**Table of maximum zone-centre phonon frequency without LO shift, volume per atom and minimum optical phonon frequency for elemental crystals**

This entry gives maximum zone-centre phonon frequency without LO shift, volume per atom and minimum optical phonon frequency for 15 elemental crystals. The values come from EAM calculations in LAMMPS.

| crystal | max. phonon at Γ, no LO shift (cm⁻¹) | volume per atom (Å³) | min. optical phonon at Γ (cm⁻¹) |
|---|---|---|---|
| Zr (P6/mmm) | 196.49 | 23.4 | -64 |
| Ag (P6/mmm) | 166.03 | 17.7 | -38 |
| Pb (hcp) | 71.36 | 30.4 | 28 |
| Au (P6_3/mmc) | 119.01 | 17.0 | 34 |
| Au (R-3m) | 110.97 | 17.0 | 41 |
| Au (hcp) | 117.09 | 17.0 | 47 |
| Ag (R-3m) | 150.34 | 17.1 | 56 |
| Pd (P6_3/mmc) | 209.69 | 14.8 | 59 |
| Cu (P6_3/mmc) | 268.72 | 11.9 | 67 |
| Pd (hcp) | 204.68 | 14.8 | 80 |
| Re (P6_3/mmc) | 246.98 | 14.8 | 88 |
| Ni (P6_3/mmc) | 315.73 | 10.8 | 96 |
| Re (hcp) | 249.21 | 14.7 | 127 |
| Co (hcp) | 320.70 | 11.1 | 132 |
| Ru (hcp) | 317.85 | 13.6 | 159 |

For volume per atom, the top value is 30.4 Å³, for Pb. The bottom value is 10.8 Å³, for Ni. The volume per atom mostly runs against the minimum optical phonon frequency. A higher minimum optical phonon frequency tends to mean a smaller volume per atom. An example that breaks the trend is Ru, whose minimum optical phonon frequency of 159 cm⁻¹ is higher than the 96 cm⁻¹ of Ni, but whose volume per atom of 13.6 Å³ is larger than the 10.8 Å³ of Ni.

Some frequencies below may be negative. These are imaginary frequencies, and they mean the structure is not stable in this form.